Table of density of states near the Fermi level and energy above the bulk for sheets that contain titanium

We use VASP 6.6.1 to calculate, with PBE+D3(BJ), the density of states near the Fermi level and energy above the bulk of 14 sheets that contain titanium. The table collects the results.

<table>
<tr><th>crystal</th><th>form</th><th>DOS within 0.2 eV of the Fermi level (states/eV per atom)</th><th>energy above the bulk (J/m²)</th></tr>
<tr><td>ZrTiP2Cl2</td><td>2 layers</td><td>0.1</td><td>0.328</td></tr>
<tr><td>TiS2</td><td>4 layers</td><td>0.2</td><td>0.569</td></tr>
<tr><td>TiPdMoSe6</td><td>2 layers</td><td>0.2</td><td>0.598</td></tr>
<tr><td>TiSnSe4</td><td>2 layers</td><td>0.2</td><td>0.430</td></tr>
<tr><td>TiPdMoS6</td><td>single layer</td><td>0.2</td><td>0.572</td></tr>
<tr><td>TiSn2Se5S</td><td>single layer</td><td>0.2</td><td>0.400</td></tr>
<tr><td>TiPtTe3S</td><td>2 layers</td><td>0.2</td><td>0.608</td></tr>
<tr><td>Ti4TeSe3S4</td><td>3 layers</td><td>0.3</td><td>0.556</td></tr>
<tr><td>TiMo3Te8</td><td>single layer</td><td>0.4</td><td>0.699</td></tr>
<tr><td>TiWMo2Te8</td><td>single layer</td><td>0.4</td><td>0.700</td></tr>
<tr><td>TiGePTe2</td><td>single layer</td><td>0.5</td><td>0.576</td></tr>
<tr><td>Ti2PTe2</td><td>single layer</td><td>0.5</td><td>0.642</td></tr>
<tr><td>TiVMo2Te8</td><td>2 layers</td><td>0.5</td><td>0.745</td></tr>
<tr><td>TiVTe4</td><td>single layer</td><td>0.6</td><td>0.639</td></tr>
</table>

Crystals with a higher energy above the bulk mostly have a higher density of states near the Fermi level as well. The tendency fails for TiPdMoSe6 against Ti4TeSe3S4: the energy above the bulk of TiPdMoSe6 is higher (0.598 J/m² versus 0.556 J/m²), and still its density of states near the Fermi level is lower (0.2 states/eV per atom versus 0.3 states/eV per atom). We find the highest energy above the bulk for TiVMo2Te8, at 0.745 J/m², and the lowest energy above the bulk for ZrTiP2Cl2, at 0.328 J/m². With an energy above the bulk of 0.572 J/m² for TiPdMoS6 and 0.576 J/m² for TiGePTe2, the two are close. Their density of states near the Fermi level is not: 0.2 states/eV per atom and 0.5 states/eV per atom.